Below are the maximum shift of a host atom, outward shift of the neighbours and defect formation energy of 9 point defects in crystals that contain nitrogen. All values come from PET-OMat-S calculations run in UPET.

| crystal | crystal structure | defect | max. shift of a host atom (Å) | mean outward shift of neighbours (Å) | defect formation energy (eV) |
|---|---|---|---|---|---|
| Al3Ga2InN6 | P3m1 | Al vacancy (site 3 of 3), cell of 35 atoms | 0.35 | 0.31 | 8.7 |
| AlBN2 | Cm | B vacancy (site 1 of 2), cell of 31 atoms | 0.32 | 0.22 | 7.6 |
| ScGaN2 | P3m1 | Ga vacancy, cell of 35 atoms | 0.39 | 0.32 | 6.6 |
| Sc6InN7 | Immm | In-on-Sc antisite (site 3 of 3), cell of 28 atoms | 0.08 | 0.06 | 4.6 |
| La3InN | Pm-3m | N vacancy, cell of 39 atoms | 0.12 | 0.12 | 3.8 |
| Y2Al2GaInN6 | P1 | In-on-Y antisite (site 1 of 2), cell of 36 atoms | 0.12 | -0.06 | 3.1 |
| Al2GaInN4 | Pm | In-on-Ga antisite, cell of 32 atoms | 0.16 | 0.15 | 1.6 |
| Sn3N4 | P31c | N vacancy (site 1 of 4), cell of 27 atoms | 0.17 | -0.09 | 1.4 |
| HfNbCN | R3m | N-on-C antisite, cell of 28 atoms | 0.09 | 0.05 | -1.2 |

Crystals with a higher defect formation energy mostly have a larger outward shift of the neighbours as well. The tendency does not hold for the In-on-Sc antisite in Sc6InN7 and the In-on-Ga antisite in Al2GaInN4. Although the defect formation energy of the In-on-Sc antisite in Sc6InN7, 4.6 eV, is higher than that of the In-on-Ga antisite in Al2GaInN4, 1.6 eV, its outward shift of the neighbours of 0.06 Å is smaller than the 0.15 Å of the In-on-Ga antisite in Al2GaInN4. The outward shift of the neighbours is largest for the Ga vacancy in ScGaN2 (0.32 Å) and smallest for the N vacancy in Sn3N4 (-0.09 Å). The defects are in the neutral charge state, and their energies are given for exchange of atoms with the pure elements.